## Maximum gap near the Fermi level, change in volume per atom and distance to the site's neighbours of point defects in crystals that contain tin

For this part of the report, 20 point defects in crystals that contain tin were calculated with r2SCAN+rVV10 in the unnamed plane-wave code, and their maximum gap near the Fermi level, change in volume per atom and distance to the site's neighbours are given in the table.

| crystal | crystal structure | defect | max. gap near the Fermi level (eV) | change in volume (%) | mean distance to neighbours (Å) |
|---|---|---|---|---|---|
| Sn3F8 | P2_1/c | Ge-doped, cell of 44 atoms | 3.8 | -1.41 | 1.81 |
| NiSnF6 | R-3 | Pt-doped, cell of 32 atoms | 2.2 | -1.84 | 1.95 |
| Ge4SnTe4Se | R3m | P-doped, cell of 30 atoms | 0.5 | -3.45 | 2.48 |
| Sn2Sb2Te4S | P-3m1 | Ge-doped, cell of 36 atoms | 0.3 | -1.77 | 3.04 |
| BeSnAs2 | I-42d | 10% In | 1.0 | -0.17 | 2.61 |
| Cu2ZnSnS4 | I-4 | Sc-doped, cell of 32 atoms | 0.7 | -0.18 | 2.44 |
| Si2Ge3Sn | Cm | P-doped, cell of 36 atoms | 0.3 | -0.85 | 2.38 |
| SiSn6O8 | F-43m | Tl-doped, cell of 30 atoms | 1.2 | -1.29 | 2.36 |
| Hf2SnSe3S3 | P3m1 | In-doped, cell of 36 atoms | 0.7 | -1.00 | 2.62 |
| CdCuAgSnSe4 | I-4 | Cl-doped, cell of 40 atoms | 0.4 | 0.44 | 2.71 |
| BaSnO3 | cubic perovskite | Ge-doped, cell of 40 atoms | 1.4 | -1.90 | 1.96 |
| Sn2SeS | Pmn2_1 | Cl-doped, cell of 32 atoms | 0.6 | -0.15 | 2.91 |
| Sr2SnO4 | Cmce | In-doped, cell of 28 atoms | 3.6 | 1.06 | 2.11 |
| ZnSnP2 | I-42d | Pd-doped, cell of 32 atoms | 0.7 | -2.12 | 2.33 |
| SnSe2 | CdI2 type | Cd-doped, cell of 27 atoms | 0.6 | -1.93 | 2.77 |
| SnS2 | CdI2 type | 25% Li | 0.9 | -9.41 | 2.63 |
| SnSb2Te4 | R-3m | 25% Ga | 0.3 | -2.51 | 3.04 |
| Sn2AsPCl2 | Pm | 25% S | 1.6 | 0.48 | 2.56 |
| GeSnO4 | Cmmm | In-doped, cell of 24 atoms | 1.9 | 4.81 | 2.12 |
| Cu2ZnSnSe4 | I-42m | Pb-doped, cell of 40 atoms | 0.3 | 0.67 | 2.70 |

The mean distance to the site's neighbours was 2.85 Å for the 3 crystals that contain tellurium and 2.41 Å for the remaining ones. When the crystals were compared, those with a larger maximum gap near the Fermi level mostly had a smaller distance to the site's neighbours. This did not hold for SnS2 with 25% Li and P-doped Si2Ge3Sn. The maximum gap near the Fermi level of SnS2 with 25% Li was larger, 0.9 eV against 0.3 eV, yet its distance to the site's neighbours was larger, 2.63 Å against 2.38 Å.